Table: effective electron mass and effective hole mass for crystals that contain selenium

For 10 crystals that contain selenium we calculated the effective electron mass and effective hole mass with rev-vdW-DF2 in VASP, and the results are in the table below. These calculations start from structures that had already been relaxed with PBE+D3(BJ). The mean atomic mass is simply derived from the formula, so it does not depend on the calculations.

```
crystal	electron mass (mₑ)	mean atomic mass (u)	hole mass (mₑ)
Nb2SeS3Br4 (Cm)	1.3	68.1	1.803
W2Mo2SeS7 (Pm)	0.6	71.9	0.718
HfSn2SeS5 (Cm)	0.6	72.8	0.451
ScSbTe2Se (Cm)	0.5	100.2	0.658
ZrSeS (P3m1)	0.5	67.4	0.314
ZrHfSeS5 (Pm)	0.3	63.6	0.620
Sn4Se5S3 (Pm)	0.3	80.5	0.721
AlIn3Se4 (P3m1)	0.1	85.9	0.186
Al2GaIn9Se12 (P31m)	0.1	87.7	0.157
AlGa2In9Se12 (P31m)	0.1	89.5	0.123
```

There is a rough trend that the effective electron mass is larger where the effective hole mass is larger. Sn4Se5S3 and HfSn2SeS5 do not follow this. The effective hole mass of Sn4Se5S3 is larger (0.721 mₑ versus 0.451 mₑ), but its effective electron mass of 0.3 mₑ is smaller than the 0.6 mₑ of HfSn2SeS5. Likewise, ZrHfSeS5 has the larger effective hole mass when set against ZrSeS (0.620 mₑ and 0.314 mₑ), yet its effective electron mass is smaller, with 0.3 mₑ for ZrHfSeS5 and 0.5 mₑ for ZrSeS. The mean effective hole mass is 0.155 mₑ for the 3 crystals that contain indium and 0.755 mₑ for all other crystals in the table. The effective hole mass ranges from 0.123 mₑ for AlGa2In9Se12 up to 1.803 mₑ for Nb2SeS3Br4.